Crystals of space group R3: minimum direct gaps

We calculate the minimum direct gaps of 9 crystals of space group R3 with PBE+U in GPAW 26.7.0 and collect the values in the table below. The calculations start from structures already relaxed with PBEsol. The mean atomic mass is not a result of the calculations but follows from the formula.

```
crystal    mean atomic mass (u)  minimum direct gap (eV)
NaTa2AgO6                 58.88                     2.02
ScAlBi2O6                 58.59                     2.98
LiTa2AgO6                 57.27                     2.22
AlInSn2O6                 47.52                     1.59
BaFe2SnO6                 46.37                     1.87
Zn2GeSnO6                 41.81                     1.38
Li2NbBiO6                 41.18                     1.76
LiAlSn2O6                 36.73                     2.63
Mg2GeSnO6                 33.59                     2.69
```

ScAlBi2O6 has the largest minimum direct gap in the table, 2.98 eV, and Zn2GeSnO6 the smallest, 1.38 eV. Knowing the minimum direct gap tells us little about the mean atomic mass here.